What follows is a table of 6 crystals that contain antimony with their minimum optical phonon frequency, band gap and maximum zone-centre phonon frequency without LO shift. None of the values is measured. All were calculated at the r2SCAN level using VASP.

| crystal | structure | min. optical phonon at Γ (cm⁻¹) | band gap (eV) | max. phonon at Γ, no LO shift (cm⁻¹) |
|---|---|---|---|---|
| B4Sb3P | P-43m | 138 | 0.94 | 673.57 |
| Al2InSbP2 | Cm | 72 | 1.36 | 435.44 |
| CdSb2 | Pna2_1 | 31 | 0.89 | 182.52 |
| AuSb2 | Pa-3 | 46 | 0.00 | 163.91 |
| RbCdSb | P4/nmm | 35 | 0.00 | 138.31 |
| MgHgSb | half-Heusler | 86 | 0.00 | 131.03 |

There is a tendency here: where the band gap is larger, the maximum zone-centre phonon frequency without LO shift is mostly higher as well. Al2InSbP2 does not fit this tendency: its band gap is larger than that of B4Sb3P (1.36 eV against 0.94 eV), yet its maximum zone-centre phonon frequency without LO shift is lower (435.44 cm⁻¹ against 673.57 cm⁻¹).